Calculated Fermi velocity and density of states near the Fermi level for crystals of space group Pmm2 that contain carbon

This table collects calculated Fermi velocity and density of states near the Fermi level for 16 crystals of space group Pmm2 that contain carbon. The calculations used r2SCAN and were carried out in VASP 6.6.1. Geometries come from a prior relaxation with PBEsol. The mean atomic mass is not a calculated result but follows directly from the formula.

```json
[
  {"crystal": "TiTaC2", "mean Fermi velocity (×10⁵ m/s)": 3.0, "mean atomic mass (u)": 63, "DOS within 0.2 eV of the Fermi level (states/eV per atom)": 0.711},
  {"crystal": "MoGeSnC", "mean Fermi velocity (×10⁵ m/s)": 4.9, "mean atomic mass (u)": 75, "DOS within 0.2 eV of the Fermi level (states/eV per atom)": 0.451},
  {"crystal": "Ti2SiC", "mean Fermi velocity (×10⁵ m/s)": 2.6, "mean atomic mass (u)": 34, "DOS within 0.2 eV of the Fermi level (states/eV per atom)": 0.488},
  {"crystal": "NbSiSnC", "mean Fermi velocity (×10⁵ m/s)": 3.7, "mean atomic mass (u)": 63, "DOS within 0.2 eV of the Fermi level (states/eV per atom)": 0.567},
  {"crystal": "TaSiSnC", "mean Fermi velocity (×10⁵ m/s)": 4.0, "mean atomic mass (u)": 85, "DOS within 0.2 eV of the Fermi level (states/eV per atom)": 0.507},
  {"crystal": "GeSnPbC", "mean Fermi velocity (×10⁵ m/s)": 6.9, "mean atomic mass (u)": 103, "DOS within 0.2 eV of the Fermi level (states/eV per atom)": 0.299},
  {"crystal": "VWC2", "mean Fermi velocity (×10⁵ m/s)": 3.1, "mean atomic mass (u)": 65, "DOS within 0.2 eV of the Fermi level (states/eV per atom)": 0.700},
  {"crystal": "TiSiSnC", "mean Fermi velocity (×10⁵ m/s)": 3.7, "mean atomic mass (u)": 52, "DOS within 0.2 eV of the Fermi level (states/eV per atom)": 0.426},
  {"crystal": "MoSnPbC", "mean Fermi velocity (×10⁵ m/s)": 4.1, "mean atomic mass (u)": 108, "DOS within 0.2 eV of the Fermi level (states/eV per atom)": 0.538},
  {"crystal": "WMoC2", "mean Fermi velocity (×10⁵ m/s)": 5.3, "mean atomic mass (u)": 76, "DOS within 0.2 eV of the Fermi level (states/eV per atom)": 0.171},
  {"crystal": "TaGeSnC", "mean Fermi velocity (×10⁵ m/s)": 5.2, "mean atomic mass (u)": 96, "DOS within 0.2 eV of the Fermi level (states/eV per atom)": 0.453},
  {"crystal": "TiWC2", "mean Fermi velocity (×10⁵ m/s)": 2.8, "mean atomic mass (u)": 64, "DOS within 0.2 eV of the Fermi level (states/eV per atom)": 0.737},
  {"crystal": "TaVCN", "mean Fermi velocity (×10⁵ m/s)": 2.8, "mean atomic mass (u)": 64, "DOS within 0.2 eV of the Fermi level (states/eV per atom)": 0.687},
  {"crystal": "NbWC2", "mean Fermi velocity (×10⁵ m/s)": 3.9, "mean atomic mass (u)": 75, "DOS within 0.2 eV of the Fermi level (states/eV per atom)": 0.585},
  {"crystal": "GeSn2C", "mean Fermi velocity (×10⁵ m/s)": 8.0, "mean atomic mass (u)": 81, "DOS within 0.2 eV of the Fermi level (states/eV per atom)": 0.283},
  {"crystal": "ZrSiSnC", "mean Fermi velocity (×10⁵ m/s)": 3.8, "mean atomic mass (u)": 63, "DOS within 0.2 eV of the Fermi level (states/eV per atom)": 0.605}
]
```

The mean atomic mass mostly increases along with the Fermi velocity, with some exceptions. One exception is TiSiSnC compared with TiWC2. Its Fermi velocity of 3.7 ×10⁵ m/s exceeds the 2.8 ×10⁵ m/s of TiWC2, while its mean atomic mass of 52 u is lower than the 64 u of TiWC2. A further case concerns GeSn2C and MoSnPbC. Here GeSn2C has the higher Fermi velocity, 8.0 ×10⁵ m/s against 4.1 ×10⁵ m/s for MoSnPbC, and its mean atomic mass (81 u) is still lower than that of MoSnPbC (108 u). Averaged over the 4 crystals that contain germanium, the Fermi velocity is 6.2 ×10⁵ m/s. For the rest of the table the mean is 3.6 ×10⁵ m/s. GeSn2C shows the highest Fermi velocity in the table (8.0 ×10⁵ m/s). The lowest Fermi velocity belongs to Ti2SiC (2.6 ×10⁵ m/s).